Using VASP at the r2SCAN level, we calculated the net spin moment per atom and band gap on the k-point mesh of 9 crystals that contain iron. The values are listed below. Before these calculations, all structures were relaxed using PBE+U. A gap below 0.1 eV counts as zero. The mean atomic mass needs no calculation, since it follows from the formula alone.

| crystal | structure | net moment per atom (μB) | mean atomic mass (u) | gap on the k-point mesh (eV) |
|---|---|---|---|---|
| K2Nb4Fe2O13 | C2/m | 0.38 | 37 | 0.00 |
| Cs4Fe3CoF12 | R-3m | 0.48 | 49 | 0.00 |
| Rb2ZnFe3F12 | C2/m | 0.24 | 35 | 0.00 |
| RbFeAs3O9 | P-6c2 | 0.00 | 36 | 0.14 |
| VFe3O6 | R3 | 0.30 | 31 | 0.40 |
| CdFeNiO4 | Cmcm | 0.29 | 42 | 0.59 |
| Cs3FeNi2F9 | P6_3/mmc | 0.00 | 50 | 0.94 |
| Fe3PO7 | R3m | 0.00 | 28 | 1.85 |
| TaFePbO5 | C2/c | 0.00 | 65 | 2.27 |

On the whole, the net spin moment per atom is smaller where the band gap on the k-point mesh is larger. Compare VFe3O6 with Rb2ZnFe3F12: VFe3O6 has the larger band gap on the k-point mesh (0.40 eV against 0.00 eV) but the larger net spin moment per atom (0.30 μB against 0.24 μB).